# Crystals that contain antimony and their calculated formation energy and volume per atom

In a series of UPET 0.3.1 calculations with PET-MAD-S 1.6, the formation energy and volume per atom were determined for 18 crystals that contain antimony, and the table summarizes the outcome.

\begin{tabular}{lrrr}
\hline
crystal & structure & formation energy (eV/atom) & volume per atom (Å³) \\
\hline
Si2GeSb4 & P2\_1/m & 0.3843 & 32.8 \\
AlSb & NiAs type & 0.0212 & 23.4 \\
Cd3SbP & Pmm2 & -0.0297 & 26.9 \\
In2SbAs & P4/mmm & -0.0564 & 25.6 \\
Ga2SbN & Cm & -0.0608 & 18.6 \\
Al3Sb2N & P3m1 & -0.0837 & 22.4 \\
Ge3Sb2Te3S3 & Cm & -0.0883 & 28.6 \\
AlIn3Sb4 & Amm2 & -0.2333 & 33.5 \\
GaIr2Sb & P-6m2 & -0.2377 & 17.9 \\
Ga2In2Sb3As & Pm & -0.2561 & 30.3 \\
Ga3Sb2P & I-4m2 & -0.2666 & 25.8 \\
Ga2SbP & R3m & -0.2919 & 24.4 \\
Tl3SbTe3 & R3m & -0.3048 & 37.2 \\
AuPd2SnSb & P3m1 & -0.3113 & 19.9 \\
Al3In3Sb2AsP3 & Amm2 & -0.3969 & 25.9 \\
LiSbTe2 & P-3m1 & -0.5105 & 28.4 \\
Al8SbAs3P4 & R3m & -0.5895 & 22.5 \\
LiSbS2 & P4/mmm & -0.7214 & 19.9 \\
\hline
\end{tabular}

At the upper end of the formation energy values stands Si2GeSb4 with 0.3843 eV/atom, and at the lower end stands LiSbS2 with -0.7214 eV/atom. Comparing the volume per atom with the formation energy, we find no consistent pattern in these data. Although the volume per atom is almost identical for Al3Sb2N (22.4 Å³) and Al8SbAs3P4 (22.5 Å³), their formation energy differs markedly, at -0.0837 eV/atom against -0.5895 eV/atom.